The table lists the change in volume per atom and distance to the site's neighbours of 10 point defects in crystals that contain nickel, calculated with PET-OMat-S in UPET 0.3.1.

```
crystal     crystal structure    defect  change in volume (%)  mean distance to neighbours (Å)
CoNiPd2                P4/mmm    25% Cu                  0.25                            2.676
In2Ni6BiSb               Pmm2  16.7% Mn                  2.89                            2.661
Al6NiPt3                 P3m1  4.17% Hg                  1.27                            2.701
NiRuSi2                  P2_1  12.5% Ir                  0.23                            2.668
AlNi3              Cu3Au type  11.1% Ge                  0.13                            2.514
Fe3Ni2                 P4/mmm  16.7% Co                 -0.62                            2.486
FeCo2Ni                P4/mmm    25% Cu                  0.21                            2.505
FeCo6Ni5                 P3m1     5% Pd                  1.03                            2.531
MgNi4O8                  R-3m   12.5% N                  0.01                            1.893
Fe7CoNi6               P4/mmm  16.7% Cu                  0.83                            2.560
```

The largest change in volume per atom in the table belongs to In2Ni6BiSb with 16.7% Mn (2.89 %), the smallest to Fe3Ni2 with 16.7% Co (-0.62 %). Where the change in volume per atom is larger, the distance to the site's neighbours is usually larger too. The tendency does not hold for FeCo6Ni5 with 5% Pd and NiRuSi2 with 12.5% Ir. With 1.03 % against 0.23 %, FeCo6Ni5 with 5% Pd leads in change in volume per atom, while its distance to the site's neighbours of 2.531 Å is smaller than the 2.668 Å of NiRuSi2 with 12.5% Ir. Another counterexample is found in In2Ni6BiSb with 16.7% Mn and CoNiPd2 with 25% Cu. With 2.89 %, In2Ni6BiSb with 16.7% Mn has a larger change in volume per atom than CoNiPd2 with 25% Cu with 0.25 %, while its distance to the site's neighbours (2.661 Å) is smaller than that of CoNiPd2 with 25% Cu (2.676 Å).